**Calculated ionisation energy and band gap of films with (110) faces**

The following table contains calculated values of the ionisation energy and band gap for 7 films with (110) faces. The calculations were carried out in VASP with rev-vdW-DF2. The structures used here were obtained beforehand by relaxation with PBE.

| crystal | crystal structure | film | ionisation energy (eV) | band gap (eV) |
|---|---|---|---|---|
| LiInTe2(110) | I-42d | 6.9 Å | 5.62 | 1.6 |
| SnS(110) | Pnma | 3.8 Å | 5.41 | 1.0 |
| GeSn(110) | zinc blende | 6.6 Å, H-capped | 4.81 | 0.8 |
| Sc2AlN3(110) | I4/mmm | 8.8 Å | 3.89 | 0.8 |
| ScAlN2(110) | P4/mmm | 6.5 Å | 3.88 | 1.2 |
| YPbPS(110) | P4/mmm | 5.8 Å | 3.43 | 0.3 |
| LuN(110) | rock salt | 10.1 Å | 3.36 | 0.6 |

As a rule, the crystals with the larger band gap are also those with the higher ionisation energy. This does not hold for ScAlN2(110) and GeSn(110). The band gap of ScAlN2(110) is larger (1.2 eV against 0.8 eV), but its ionisation energy is lower (3.88 eV against 4.81 eV). The band gap ranges from 0.3 eV for YPbPS(110) to 1.6 eV for LiInTe2(110).